In this table you will find 9 crystals of space group R3. I computed their degree of spin polarisation near the Fermi level, net spin moment per atom and density of states near the Fermi level with PBE, running VASP. The geometries used here come from an earlier relaxation with PBEsol, which is a different method.

```json
[
  {"crystal": "CrIr3Si4", "degree of spin polarisation (%)": 16.58, "net moment per atom (μB)": 0.077, "DOS within 0.2 eV of the Fermi level (states/eV per atom)": 0.648},
  {"crystal": "CrCo3Si4", "degree of spin polarisation (%)": 11.26, "net moment per atom (μB)": 0.109, "DOS within 0.2 eV of the Fermi level (states/eV per atom)": 0.848},
  {"crystal": "TiNiBi2Te6", "degree of spin polarisation (%)": 13.81, "net moment per atom (μB)": 0.141, "DOS within 0.2 eV of the Fermi level (states/eV per atom)": 0.541},
  {"crystal": "CrRu3Si4", "degree of spin polarisation (%)": 21.09, "net moment per atom (μB)": 0.199, "DOS within 0.2 eV of the Fermi level (states/eV per atom)": 0.498},
  {"crystal": "CrFe3Si4", "degree of spin polarisation (%)": 17.35, "net moment per atom (μB)": 0.200, "DOS within 0.2 eV of the Fermi level (states/eV per atom)": 0.690},
  {"crystal": "NbCr2AlTe6", "degree of spin polarisation (%)": 29.91, "net moment per atom (μB)": 0.411, "DOS within 0.2 eV of the Fermi level (states/eV per atom)": 0.424},
  {"crystal": "Cr2GaCuSe6", "degree of spin polarisation (%)": 55.01, "net moment per atom (μB)": 0.434, "DOS within 0.2 eV of the Fermi level (states/eV per atom)": 0.339},
  {"crystal": "ScCr2CuSe6", "degree of spin polarisation (%)": 46.18, "net moment per atom (μB)": 0.458, "DOS within 0.2 eV of the Fermi level (states/eV per atom)": 0.436},
  {"crystal": "Cr2AlCuTe6", "degree of spin polarisation (%)": 26.43, "net moment per atom (μB)": 0.512, "DOS within 0.2 eV of the Fermi level (states/eV per atom)": 0.499}
]
```

As a rough rule, the higher the degree of spin polarisation near the Fermi level, the lower the density of states near the Fermi level, with some exceptions. I would point to CrFe3Si4 and TiNiBi2Te6 as a case that goes against this. Although CrFe3Si4 has the higher degree of spin polarisation near the Fermi level (17.35 %, compared with 13.81 %), its density of states near the Fermi level (0.690 states/eV per atom) is higher than that of TiNiBi2Te6 (0.541 states/eV per atom). If I average the density of states near the Fermi level over the 4 crystals that contain silicon, I get 0.671 states/eV per atom. For the rest the mean is 0.448 states/eV per atom.